## Calculated volume per atom, formation energy, maximum zone-centre phonon frequency without LO shift and density of crystals of space group P4mm

All values in the table were calculated with SevenNet-l3i5 in SevenNet 0.13.0 and give the volume per atom, formation energy, maximum zone-centre phonon frequency without LO shift and density of 17 crystals of space group P4mm.

| crystal | volume per atom (Å³) | formation energy (eV/atom) | max. phonon at Γ, no LO shift (cm⁻¹) | density (g/cm³) |
|---|---|---|---|---|
| BaCaZr2O6 | 15.1 | -3.16 | 747 | 5.02 |
| BaCaTi2O6 | 12.8 | -3.09 | 823 | 4.80 |
| CaZr2PbO6 | 15.0 | -2.78 | 750 | 5.82 |
| MgTiO3 | 12.9 | -2.75 | 822 | 3.10 |
| NaSc2NbO6 | 13.7 | -2.74 | 806 | 3.67 |
| CsNbO3 | 18.9 | -2.39 | 848 | 4.80 |
| CaNb2PbO6 | 13.5 | -2.30 | 636 | 6.49 |
| HfTiRu2O8 | 9.9 | -1.90 | 681 | 7.75 |
| NaNbBi2O6 | 15.2 | -1.68 | 657 | 6.86 |
| ZrTiMo2N4 | 10.6 | -0.90 | 671 | 7.56 |
| Ti2Al5Cu2Rh5 | 13.9 | -0.80 | 366 | 7.42 |
| AlGaFePd | 13.2 | -0.52 | 343 | 8.15 |
| Ba2VAsN4 | 16.2 | -0.52 | 760 | 5.84 |
| Fe2Co3Pt3 | 12.8 | -0.14 | 256 | 14.22 |
| Co3Ni3Cu2 | 11.1 | 0.03 | 306 | 9.00 |
| Fe2Ag3Pd3 | 15.5 | 0.10 | 205 | 10.12 |
| Fe2Ni3Ag3 | 13.9 | 0.17 | 287 | 9.12 |

The maximum zone-centre phonon frequency without LO shift is highest for CsNbO3 (848 cm⁻¹) and lowest for Fe2Ag3Pd3 (205 cm⁻¹). As a tendency, a lower density is found together with a higher maximum zone-centre phonon frequency without LO shift. One exception is HfTiRu2O8, whose maximum zone-centre phonon frequency without LO shift (681 cm⁻¹) is higher than that of CaNb2PbO6 (636 cm⁻¹) while its density (7.75 g/cm³) is higher than that of CaNb2PbO6 (6.49 g/cm³). Averaged over the 4 crystals that contain iron, the maximum zone-centre phonon frequency without LO shift is 273 cm⁻¹. The remaining crystals average 683 cm⁻¹.